For 7 films with (010) faces that contain tellurium, the ionisation energy, band gap and surface energy were calculated with PBE using Quantum ESPRESSO, and the results are collected in the following table.

<table>
<tr><th>crystal</th><th>crystal structure</th><th>film</th><th>ionisation energy (eV)</th><th>band gap (eV)</th><th>surface energy (J/m²)</th></tr>
<tr><td>Ge3TeSeS(010)</td><td>Cm</td><td>10.0 Å</td><td>5.0</td><td>0.73</td><td>0.211</td></tr>
<tr><td>Mg2CdHgTe4(010)</td><td>Cm</td><td>9.3 Å</td><td>5.5</td><td>1.57</td><td>0.227</td></tr>
<tr><td>SnPbTeS(010)</td><td>Cm</td><td>6.6 Å</td><td>4.5</td><td>0.47</td><td>0.338</td></tr>
<tr><td>Zn5Te2SeS2(010)</td><td>Imm2</td><td>6.2 Å</td><td>5.1</td><td>1.36</td><td>0.311</td></tr>
<tr><td>Cd4Te3Se(010)</td><td>Cm</td><td>4.6 Å</td><td>5.6</td><td>2.14</td><td>0.150</td></tr>
<tr><td>Pb3TeSe2(010)</td><td>C2/m</td><td>13.4 Å</td><td>4.7</td><td>0.73</td><td>0.251</td></tr>
<tr><td>Ge2TeS(010)</td><td>Cm</td><td>12.1 Å</td><td>5.0</td><td>0.93</td><td>0.224</td></tr>
</table>

In these crystals, a higher ionisation energy generally goes along with a larger band gap.